We calculated the minimum direct gaps of 9 crystals that contain sulfur. The method was PBE, and the program was Quantum ESPRESSO 7.5. The mean atomic mass is derived from the formula of each crystal. It is not an output of the calculations.

```json
[
  {"crystal": "Cd3HgSe2S2 (Pmm2)", "mean atomic mass (u)": 94.99, "minimum direct gap (eV)": 0.2},
  {"crystal": "Mg3Cd2TeS4 (R3m)", "mean atomic mass (u)": 55.36, "minimum direct gap (eV)": 0.4},
  {"crystal": "Cd6Se5S (P3m1)", "mean atomic mass (u)": 91.78, "minimum direct gap (eV)": 0.5},
  {"crystal": "Zn3Cd3Se2S4 (P3m1)", "mean atomic mass (u)": 68.30, "minimum direct gap (eV)": 0.7},
  {"crystal": "Zn4CdTe4S (Imm2)", "mean atomic mass (u)": 91.64, "minimum direct gap (eV)": 0.9},
  {"crystal": "Li2Be2SiS (P4mm)", "mean atomic mass (u)": 15.34, "minimum direct gap (eV)": 1.0},
  {"crystal": "MgZn3CdS5 (R3m)", "mean atomic mass (u)": 49.32, "minimum direct gap (eV)": 1.6},
  {"crystal": "NaS (P-62m)", "mean atomic mass (u)": 27.52, "minimum direct gap (eV)": 1.7},
  {"crystal": "Mg3CdS4 (P3m1)", "mean atomic mass (u)": 39.20, "minimum direct gap (eV)": 2.2}
]
```

- Of all crystals listed, Mg3CdS4 has the largest minimum direct gap (2.2 eV). Cd3HgSe2S2 has the smallest minimum direct gap (0.2 eV).
- Mean atomic mass and minimum direct gap tend to move in opposite directions. Where the mean atomic mass is higher, the minimum direct gap is usually smaller.
- Compare Zn4CdTe4S with Mg3Cd2TeS4. The mean atomic mass is 91.64 u for Zn4CdTe4S and 55.36 u for Mg3Cd2TeS4. The minimum direct gap, however, is 0.9 eV for Zn4CdTe4S and 0.4 eV for Mg3Cd2TeS4, so that of Zn4CdTe4S is larger.
- Averaged over the 3 crystals that contain selenium, the minimum direct gap is 0.5 eV. Averaged over the rest, it is 1.3 eV.